This entry records the density of states near the Fermi level, Fermi velocity and formation energy of 15 crystals of space group I4/mmm. The values came from LDA calculations run in VASP.

| crystal | DOS within 0.2 eV of the Fermi level (states/eV per atom) | mean Fermi velocity (×10⁵ m/s) | formation energy (eV/atom) |
|---|---|---|---|
| Si2Sn | 0.454 | 12.460 | 0.32 |
| TaGe3 | 0.687 | 5.529 | 0.19 |
| GaRu3 | 1.136 | 3.609 | 0.01 |
| Ni2Pt | 1.717 | 2.734 | -0.02 |
| Pd3Pt | 1.971 | 2.789 | -0.02 |
| CuPt3 | 1.205 | 2.658 | -0.07 |
| Al3W | 0.676 | 3.716 | -0.11 |
| LiAg3 | 0.269 | 11.011 | -0.15 |
| Ta2CuIr | 0.721 | 4.623 | -0.21 |
| PdBi2 | 0.395 | 8.951 | -0.22 |
| VAl3 | 0.203 | 2.147 | -0.29 |
| YAg2 | 0.397 | 5.883 | -0.36 |
| NbGe2 | 0.308 | 6.935 | -0.36 |
| AlCuPd2 | 0.228 | 10.207 | -0.66 |
| LaO2 | 0.372 | 5.656 | -2.85 |

Of the crystals in the table, Si2Sn had the highest formation energy (0.32 eV/atom) and LaO2 the lowest formation energy (-2.85 eV/atom). Crystals with a higher density of states near the Fermi level mostly had a higher formation energy as well. One case ran the other way: CuPt3, with the higher density of states near the Fermi level (1.205 states/eV per atom against 0.454 states/eV per atom for Si2Sn), had a formation energy of -0.07 eV/atom, lower than the 0.32 eV/atom of Si2Sn.